### Calculated density, elastic constant C33, elastic constant C13 and maximum zone-centre phonon frequency without LO shift for crystals of space group I-4 that contain phosphorus

The table below lists the density, elastic constant C33, elastic constant C13 and maximum zone-centre phonon frequency without LO shift of 11 crystals of space group I-4 that contain phosphorus. All values were calculated with PET-OMAD-S in UPET.

| crystal | density (g/cm³) | C33 (GPa) | C13 (GPa) | max. phonon at Γ, no LO shift (cm⁻¹) |
|---|---|---|---|---|
| BPSe4 | 4.467 | 44.58 | 27 | 604.2 |
| BPS4 | 2.526 | 70.76 | 30 | 678.2 |
| Ca2TiGeP4 | 3.003 | 31.72 | 33 | 401.1 |
| SiSnPb2P4 | 5.816 | 39.53 | 35 | 463.0 |
| Ca2SiSnP4 | 3.123 | 33.34 | 38 | 492.3 |
| BPO4 | 2.733 | 153.78 | 42 | 1089.6 |
| Li2CuPS4 | 2.696 | 59.16 | 42 | 505.8 |
| Mg2GeSnP4 | 3.233 | 80.59 | 51 | 370.1 |
| Be2GeSnP4 | 3.762 | 128.61 | 56 | 608.1 |
| Mg2VGaP4 | 2.780 | 79.41 | 58 | 420.7 |
| Al5AsP4 | 2.650 | 116.16 | 61 | 427.2 |

- Crystals with a higher elastic constant C13 tended to have a higher elastic constant C33 as well.
- Mg2VGaP4 and BPO4 went against this. With 58 GPa, Mg2VGaP4 had a higher elastic constant C13 than BPO4, which had 42 GPa. Even so, the elastic constant C33 of Mg2VGaP4, 79.41 GPa, was lower than that of BPO4, 153.78 GPa.
- Going down the group in the series BPO4 153.78 GPa, BPS4 70.76 GPa, BPSe4 44.58 GPa, the elastic constant C33 fell each time.
- The highest elastic constant C33 in the table was found for BPO4, at 153.78 GPa, while the lowest elastic constant C33 was that of Ca2TiGeP4, at 31.72 GPa.